Films with (001) faces: density of states near the Fermi level and net spin moment per atom

The density of states near the Fermi level and net spin moment per atom given here for 14 films with (001) faces are results of r2SCAN calculations carried out with VASP. All structures had been relaxed with PBEsol before the values were calculated.

\begin{tabular}{lrrrr}
\hline
crystal & crystal structure & film & DOS within 0.2 eV of the Fermi level (states/eV per atom) & net moment per atom (μB) \\
\hline
TiAu2(001) & I4/mmm & 16.9 Å & 0.7 & 0.263 \\
Cr3Se4(001) & C2/m & 16.8 Å & 0.3 & 1.429 \\
NiPd3(001) & C2/c & 8.8 Å & 0.9 & 0.520 \\
Ni5Pd(001) & P2/m & 6.1 Å & 1.1 & 0.747 \\
Ti2Co(001) & I4/mmm & 9.5 Å & 1.2 & 0.502 \\
Fe2As(001) & P4/nmm & 5.8 Å & 0.9 & 1.754 \\
Ti3O5(001) & Cmcm & 9.9 Å & 0.3 & 0.084 \\
CoRh(001) & C2/m & 8.6 Å & 0.9 & 1.575 \\
MnAs(001) & Pnma & 11.9 Å & 0.5 & 1.345 \\
CoS2(001) & Pa-3 & 10.8 Å & 0.3 & 0.333 \\
CoPd(001) & C2/m & 8.7 Å & 0.8 & 1.193 \\
FeNi(001) & C2/m & 17.0 Å & 0.7 & 1.786 \\
FeCo(001) & Cmme & 7.9 Å & 0.8 & 2.354 \\
MnAu2(001) & I4/mmm & 17.4 Å & 0.3 & 1.457 \\
\hline
\end{tabular}

FeCo(001) has the largest net spin moment per atom of the table, 2.354 μB, and Ti3O5(001) the smallest, 0.084 μB. Sorting by the density of states near the Fermi level does not bring the net spin moment per atom into any recognisable order. The 3 crystals that contain iron have a mean net spin moment per atom of 1.965 μB, the others one of 0.859 μB.